The following values of defect formation energy, maximum shift of a host atom and outward shift of the neighbours were obtained from MACE-MPA-0 calculations in MACE for 10 lithium vacancies.

```
crystal	crystal structure	defect	defect formation energy (eV)	max. shift of a host atom (Å)	mean outward shift of neighbours (Å)
Li7Pb2	Cmmm	Li vacancy (site 1 of 6), cell of 35 atoms	0.29	0.297	-0.17
Li5Sn2	R-3m	Li vacancy (next to 4 Li and 4 Sn), cell of 27 atoms	0.29	0.416	-0.19
SrLi4	P6_3/mmc	Li vacancy (next to 12 Li), cell of 29 atoms	0.33	0.306	-0.08
Li11Mg	P-6m2	Li vacancy (site 2 of 6), cell of 47 atoms	0.55	0.896	0.01
Li	R-3m	Li vacancy (site 2 of 2), cell of 47 atoms	0.59	0.055	-0.03
Li3Mg3Hg2	P-6m2	Li vacancy, cell of 23 atoms	0.79	0.178	-0.03
Li4SO3	P3m1	Li vacancy (site 4 of 4), cell of 31 atoms	1.16	0.321	0.01
NaLiTa2O6	R3	Li vacancy, cell of 39 atoms	3.42	0.138	0.11
Li2TaSbO6	R3	Li vacancy (site 1 of 2), cell of 39 atoms	3.62	0.095	0.09
NaLiNb2O6	R3	Li vacancy, cell of 39 atoms	4.14	0.157	0.12
```

Of all crystals listed, the Li vacancy in NaLiNb2O6 has the largest outward shift of the neighbours (0.12 Å), while the Li vacancy in Li5Sn2 has the smallest (-0.19 Å). In most cases, the crystals with a higher defect formation energy are also those with a larger outward shift of the neighbours. An exception is found in the Li vacancy in Li3Mg3Hg2 and the Li vacancy in Li11Mg: although the defect formation energy of the Li vacancy in Li3Mg3Hg2 is higher (0.79 eV against 0.55 eV), its outward shift of the neighbours is smaller than that of the Li vacancy in Li11Mg (-0.03 Å against 0.01 Å). The mean outward shift of the neighbours is 0.08 Å for the 4 crystals that contain oxygen and -0.08 Å for the others.